We calculated the maximum gap near the Fermi level and distance to the site's neighbours for 10 point defects in crystals that contain nitrogen with HSE06 in the unnamed code, and the results are listed below.

| crystal | crystal structure | defect | max. gap near the Fermi level (eV) | mean distance to neighbours (Å) |
|---|---|---|---|---|
| Hf3N4 | I-43d | Au-doped, cell of 28 atoms | 0.44 | 2.41 |
| Zn3N2 | Ia-3 | P-doped, cell of 40 atoms | 0.83 | 2.37 |
| ScN | rock salt | Ca-doped, cell of 54 atoms | 0.96 | 2.35 |
| CuPN2 | I-42d | Cl-doped, cell of 32 atoms | 1.91 | 2.16 |
| AlN | wurtzite | Ni-doped, cell of 72 atoms | 2.83 | 1.93 |
| Hf2CN4 | P-3m1 | Sn-doped, cell of 28 atoms | 2.86 | 2.06 |
| Mg2PN3 | Cmc2_1 | As-doped, cell of 36 atoms | 3.78 | 2.16 |
| SiC2N4 | Pn-3m | Ge-doped, cell of 56 atoms | 4.06 | 1.62 |
| CuBC4N4 | P-43m | P-doped, cell of 40 atoms | 4.08 | 1.53 |
| MgSiN2 | Pna2_1 | As-doped, cell of 32 atoms | 4.09 | 2.20 |

- The maximum gap near the Fermi level runs from 0.44 eV for Au-doped Hf3N4 up to 4.09 eV for As-doped MgSiN2.
- As a general tendency, the distance to the site's neighbours is smaller where the maximum gap near the Fermi level is larger.
- The trend is not followed by As-doped MgSiN2 and Ni-doped AlN. The maximum gap near the Fermi level of As-doped MgSiN2 is larger (4.09 eV, against 2.83 eV for Ni-doped AlN), while the distance to the site's neighbours of As-doped MgSiN2, at 2.20 Å, is larger than the 1.93 Å of Ni-doped AlN.
- We can split the table into two groups: 3 crystals that contain carbon, with a mean maximum gap near the Fermi level of 3.67 eV, and the rest, with a mean of 2.12 eV.